We calculated the band gap and effective electron mass of 6 crystals of three elements with PBEsol. The calculations were run in FLEUR, and the results are collected in the table below. All structures were first relaxed with PBE. Only then were the listed properties calculated, with a different method. The mean atomic mass listed here follows from the formula alone and is not an output of the calculations.

```
crystal	band gap (eV)	mean atomic mass (u)	electron mass (mₑ)
ZnCdTe2 (R3m)	0.530	108.25	0.05
LiCuCl2 (P4/mmm)	0.363	35.35	0.29
Zn4PbS5 (I-4m2)	1.221	62.90	0.68
SnSiO4 (Cmmm)	1.732	35.13	0.25
Sr2NF (R-3m)	1.362	52.06	0.31
YAlO3 (R32)	4.024	32.78	0.46
```

The largest band gap in the table belongs to YAlO3 (4.024 eV). The smallest band gap belongs to LiCuCl2 (0.363 eV). The band gap and the mean atomic mass tend to run in opposite directions here. Where the band gap is larger, the mean atomic mass is mostly lower. Zn4PbS5 and LiCuCl2 show an exception. The band gap is larger for Zn4PbS5 (1.221 eV, against 0.363 eV for LiCuCl2), yet the mean atomic mass of Zn4PbS5 is higher: 62.90 u against 35.35 u.